Below are Poisson's ratio, elastic constant C12 and transverse speed of sound for 9 crystals of two elements, as obtained from calculations with SevenNet-0+D3(BJ) in SevenNet.

```
crystal,structure,Poisson's ratio,C12 (GPa),transverse speed of sound (km/s)
HgTe,zinc blende,0.4219,37,0.9
HgS,zinc blende,0.4342,51,1.0
CdSe,wurtzite,0.3953,46,1.4
CdS,wurtzite,0.3960,54,1.7
ZnSe,P6_3mc,0.3448,55,2.1
ZnSe,wurtzite,0.3430,54,2.1
Sn3N4,P6_3/m,0.3828,103,2.2
ZnO,wurtzite,0.3794,123,2.6
GaN,wurtzite,0.2979,146,3.8
```

Crystals with a higher transverse speed of sound tend to have a lower Poisson's ratio. Compared with ZnSe (wurtzite), ZnO has a higher transverse speed of sound (2.6 km/s against 2.1 km/s) but a higher Poisson's ratio (0.3794 against 0.3430), contrary to the tendency.